Crystals that contain sulfur, effective electron mass and effective hole mass

I calculated the effective electron mass and effective hole mass of 9 crystals that contain sulfur with LDA in FLEUR, and the table below lists the results. I used structures relaxed beforehand with PBE+D3(BJ). I took the mean atomic mass from the formula, not from the calculations.

| crystal | electron mass (mₑ) | hole mass (mₑ) | mean atomic mass (u) |
|---|---|---|---|
| GaS (P6_3/mmc) | 0.17 | 0.3 | 51 |
| In2SeS (C2/m) | 0.24 | 0.3 | 85 |
| BiSbTe2S (R3m) | 0.25 | 0.2 | 124 |
| InSbS3 (R3m) | 0.26 | 0.6 | 67 |
| HfPtS4 (P2/m) | 0.43 | 0.6 | 84 |
| MoTeS (R3m) | 0.48 | 0.9 | 85 |
| MoS2 (R3m) | 0.59 | 0.7 | 53 |
| HgS (P3_221) | 0.85 | 0.8 | 116 |
| TiSn4S10 (P-3m1) | 0.87 | 1.2 | 56 |

I get the smallest effective electron mass for GaS (0.17 mₑ) and the largest effective electron mass for TiSn4S10 (0.87 mₑ). I see a tendency for the effective electron mass to be larger where the effective hole mass is larger. I note GaS as an exception. Against BiSbTe2S, it has the larger effective hole mass (0.3 mₑ against 0.2 mₑ), while its effective electron mass is smaller (0.17 mₑ against 0.25 mₑ).